## Mean nearest-neighbour distance and lattice thermal conductivity at 300 K: results for crystals of two elements

For 10 crystals of two elements, we calculated mean nearest-neighbour distance and lattice thermal conductivity at 300 K with PET-OMAD-S+D3(BJ) in UPET. The results are in the table.

| crystal | structure | mean nearest-neighbour distance (Å) | lattice thermal conductivity at 300 K (W/(m K)) |
|---|---|---|---|
| BeO | wurtzite | 1.6357 | 389.1 |
| SiO2 | rutile | 1.7615 | 93.2 |
| FeS2 | Pnnm | 2.1737 | 73.3 |
| MgS | rock salt | 2.5560 | 25.3 |
| ZnTe | zinc blende | 2.5971 | 20.8 |
| ZnTe | wurtzite | 2.5963 | 17.4 |
| HfO2 | P2_1/c | 2.0559 | 14.1 |
| InSb | zinc blende | 2.7874 | 13.7 |
| BaF2 | fluorite | 2.6490 | 7.1 |
| K2Se | antifluorite | 3.2282 | 3.5 |

The lattice thermal conductivity at 300 K and the mean nearest-neighbour distance mostly run against each other: a higher lattice thermal conductivity at 300 K usually means a smaller mean nearest-neighbour distance. Not all crystals follow this. MgS has a higher lattice thermal conductivity at 300 K than HfO2, 25.3 W/(m K) against 14.1 W/(m K). Its mean nearest-neighbour distance, 2.5560 Å, is still larger than the 2.0559 Å of HfO2. In lattice thermal conductivity at 300 K, K2Se sits at the bottom with 3.5 W/(m K). BeO sits at the top with 389.1 W/(m K).